## Crystals that contain silver and their calculated Debye temperature, mean nearest-neighbour distance, longitudinal speed of sound and Young's modulus

The following table summarises the Debye temperature, mean nearest-neighbour distance, longitudinal speed of sound and Young's modulus of 6 crystals that contain silver, each calculated with PET-MAD-S 1.6 as implemented in UPET.

```json
[
  {"crystal": "Cu5Ag3", "structure": "I4/mmm", "elastic Debye temperature (K)": 303, "mean nearest-neighbour distance (Å)": 2.67, "longitudinal speed of sound (km/s)": 4.27, "Young's modulus (GPa)": 121.16},
  {"crystal": "Li4AgBr2Cl3", "structure": "Immm", "elastic Debye temperature (K)": 254, "mean nearest-neighbour distance (Å)": 2.62, "longitudinal speed of sound (km/s)": 3.93, "Young's modulus (GPa)": 37.96},
  {"crystal": "Li4AgCl5", "structure": "I4/mmm", "elastic Debye temperature (K)": 310, "mean nearest-neighbour distance (Å)": 2.53, "longitudinal speed of sound (km/s)": 4.60, "Young's modulus (GPa)": 44.48},
  {"crystal": "Na2AgAs", "structure": "Cmcm", "elastic Debye temperature (K)": 236, "mean nearest-neighbour distance (Å)": 2.78, "longitudinal speed of sound (km/s)": 3.52, "Young's modulus (GPa)": 42.92},
  {"crystal": "AlAgTe2O8", "structure": "P2/c", "elastic Debye temperature (K)": 409, "mean nearest-neighbour distance (Å)": 1.91, "longitudinal speed of sound (km/s)": 5.48, "Young's modulus (GPa)": 125.86},
  {"crystal": "Ag3Au3Sn2", "structure": "Pmm2", "elastic Debye temperature (K)": 143, "mean nearest-neighbour distance (Å)": 2.90, "longitudinal speed of sound (km/s)": 2.94, "Young's modulus (GPa)": 45.42}
]
```

- The mean nearest-neighbour distance is largest for Ag3Au3Sn2 (2.90 Å) and smallest for AlAgTe2O8 (1.91 Å).
- Looking down the table, one sees that the mean nearest-neighbour distance mostly runs opposite to the longitudinal speed of sound: crystals with a higher longitudinal speed of sound usually have a smaller mean nearest-neighbour distance.
- A comparison of Cu5Ag3 with Li4AgBr2Cl3 runs against this tendency: Cu5Ag3 has a higher longitudinal speed of sound (4.27 km/s against 3.93 km/s), and yet its mean nearest-neighbour distance, 2.67 Å, is larger than the 2.62 Å of Li4AgBr2Cl3.